Calculations with PBEsol in Quantum ESPRESSO 7.5 supplied the minimum direct gap and electron affinity shown below for 13 films with (110) faces.

| crystal | crystal structure | film | minimum direct gap (eV) | electron affinity (eV) |
|---|---|---|---|---|
| TiSnS4(110) | Imma | 12.5 Å | 0.520 | 5.6 |
| HfSnS4(110) | Imma | 10.2 Å | 1.131 | 5.1 |
| BPC2(110) | P222_1 | 11.4 Å | 0.398 | 4.7 |
| ZnO(110) | zinc blende | 6.4 Å | 1.357 | 4.7 |
| TiO2(110) | I4_1/amd | 4.0 Å | 1.882 | 4.1 |
| In3As2P(110) | C222_1 | 17.1 Å | 0.813 | 4.1 |
| TlI(110) | – | 15 Å, Tl at the surface | 1.681 | 3.9 |
| Ta2O5(110) | Cmmm | 7.4 Å | 3.492 | 3.9 |
| ZrSiO4(110) | I4_1/amd | 7.0 Å | 4.316 | 3.6 |
| CuBr(110) | zinc blende | 3.9 Å | 1.444 | 3.2 |
| Ca3BN3(110) | P4/mmm | 5.0 Å | 0.934 | 2.0 |
| CaCl2(110) | fluorite | 4.7 Å | 4.772 | 1.9 |
| CsI(110) | CsCl type | 6.4 Å | 3.537 | 1.5 |

The electron affinity ranges from 1.5 eV for CsI(110) to 5.6 eV for TiSnS4(110). The electron affinity and the minimum direct gap broadly move in opposite directions: where the former is larger, the latter is usually smaller. Compared with Ca3BN3(110), TiO2(110) has the larger electron affinity (4.1 eV against 2.0 eV) and yet the larger minimum direct gap (1.882 eV against 0.934 eV).